MACE-MPA-0 calculations in MACE gave the elastic constant C44, shear modulus and maximum zone-centre phonon frequency without LO shift listed here for 8 crystals that contain scandium.

```
crystal	C44 (GPa)	shear modulus (GPa)	max. phonon at Γ, no LO shift (cm⁻¹)
Sc2ZnGeO6 (P-6m2)	62.5	42.05	794.2
ScTaO4 (I-4m2)	40.7	55.52	643.4
Sc3AlO6 (R3)	90.8	89.80	641.7
Sc2CoSnO6 (P-6m2)	66.6	36.10	635.4
Y2ScGaN4 (R3m)	80.5	81.25	566.8
Sc2BiBrO4 (P4/mmm)	7.9	26.24	474.9
ScAl2InS6 (R3)	32.0	34.11	331.9
ScNiBi (half-Heusler)	49.8	51.20	212.7
```

Broadly, elastic constant C44 and shear modulus rise together, so a higher elastic constant C44 usually means a higher shear modulus. Compare Sc2CoSnO6 and ScTaO4: the elastic constant C44 is 66.6 GPa against 40.7 GPa, so higher for Sc2CoSnO6, but the shear modulus of Sc2CoSnO6, 36.10 GPa, is lower than the 55.52 GPa of ScTaO4. The highest elastic constant C44 belongs to Sc3AlO6 (90.8 GPa), the lowest to Sc2BiBrO4 (7.9 GPa).